### Calculated change in volume per atom, substitution energy and distance to the site's neighbours of cadmium-doped crystals that contain aluminium

Here we look at 17 cadmium-doped crystals that contain aluminium. For each one, MACE-MPA-0 calculations in MACE gave the change in volume per atom, substitution energy and distance to the site's neighbours shown in the table.

```
crystal     crystal structure                      defect  change in volume (%)  substitution energy (eV)  mean distance to neighbours (Å)
AlInBAs3                 P3m1  Cd-doped, cell of 24 atoms                 -0.41                      0.16                           2.5950
AlIn5Sb6                   Cm  Cd-doped, cell of 24 atoms                 -0.05                      0.09                           2.8434
AlIn3O6                    R3  Cd-doped, cell of 40 atoms                  0.48                      1.63                           2.3488
AlGa                     Aem2  Cd-doped, cell of 32 atoms                  0.86                      0.36                           2.8348
Hf4Al3                 P6/mmm  Cd-doped, cell of 28 atoms                  1.04                      0.99                           2.9759
ZrAl3                  I4/mmm  Cd-doped, cell of 32 atoms                  1.14                      0.78                           2.9432
AlCuTeS            I2_12_12_1  Cd-doped, cell of 32 atoms                  1.41                      0.70                           2.6788
Al3Ni                    Cmmm  Cd-doped, cell of 32 atoms                  1.53                      0.99                           2.7823
GaAl3N4                    Pm  Cd-doped, cell of 32 atoms                  2.37                      4.62                           2.2000
Sc2AlIn2N5                R3m  Cd-doped, cell of 40 atoms                  2.42                      3.65                           2.3385
AlCuTe2                  R-3m  Cd-doped, cell of 28 atoms                  2.47                     -0.32                           2.9657
Al3GaO6                   R-3  Cd-doped, cell of 40 atoms                  2.67                      3.58                           2.1975
AlNi                CsCl type  Cd-doped, cell of 32 atoms                  2.94                      2.84                           2.6572
AlGa2N3                  Immm  Cd-doped, cell of 30 atoms                  3.25                      1.97                           2.2968
AlGaIn2O6               P-6m2  Cd-doped, cell of 40 atoms                  3.34                      5.58                           2.1836
ScAlIn2O6                  R3  Cd-doped, cell of 40 atoms                  4.10                      5.94                           2.2654
TiAl2O5                  Cmcm  Cd-doped, cell of 48 atoms                  4.84                      6.55                           2.2697
```

Cd-doped Hf4Al3 has the largest distance to the site's neighbours, 2.9759 Å, and Cd-doped AlGaIn2O6 the smallest, 2.1836 Å. In most cases a crystal with a higher substitution energy than another has a smaller distance to the site's neighbours.

Cd-doped AlInBAs3 and Cd-doped Hf4Al3 break the rule: Cd-doped Hf4Al3 has a higher substitution energy (0.99 eV against 0.16 eV) and still a larger distance to the site's neighbours (2.9759 Å against 2.5950 Å). Take the 5 crystals that contain oxygen. Their mean distance to the site's neighbours is 2.2530 Å, against 2.6760 Å for the others.

These are neutral defects, and their energies refer to exchange of atoms with the pure elements.